Here we give the maximum shift of a host atom and defect formation energy for 9 point defects in crystals that contain tantalum. These are calculated values, obtained with MACE-MPA-0 in MACE 0.3.16.

| crystal | crystal structure | defect | max. shift of a host atom (Å) | defect formation energy (eV) |
|---|---|---|---|---|
| TaNbCN | R3m | B interstitial, cell of 29 atoms | 1.42 | 2.40 |
| Ta2NbN3 | P-62c | O interstitial, cell of 37 atoms | 0.22 | -2.20 |
| Ta8Pt | I4/mmm | Pt-on-Ta antisite (8-fold site), cell of 27 atoms | 0.17 | 0.38 |
| SrTa2O6 | P4/mmm | Sr interstitial, cell of 37 atoms | 0.13 | -3.07 |
| Zr2TaNb5N5 | Pmm2 | Zr vacancy (5-fold site), cell of 25 atoms | 0.13 | 3.21 |
| TaNbAs2 | Imm2 | As vacancy (next to 2 Nb and 4 Ta), −2.4% biaxial strain in the (001) plane, cell of 35 atoms | 0.12 | 3.19 |
| HfTaNb2N4 | P3m1 | Nb vacancy (site 2 of 2), cell of 31 atoms | 0.10 | 2.04 |
| Ta2C | CdI2 type | C vacancy, cell of 26 atoms | 0.04 | 0.70 |
| TaWMo2 | Heusler | Mo-on-Ta antisite, cell of 32 atoms | 0.02 | 0.39 |

Set against the defect formation energy, the maximum shift of a host atom of these crystals shows no evident trend. At the two ends of the maximum shift of a host atom range stand the B interstitial in TaNbCN, at the top with 1.42 Å, and the Mo-on-Ta antisite in TaWMo2, at the bottom with 0.02 Å. The defects are neutral, and their energies are for atoms exchanged with the pure elements.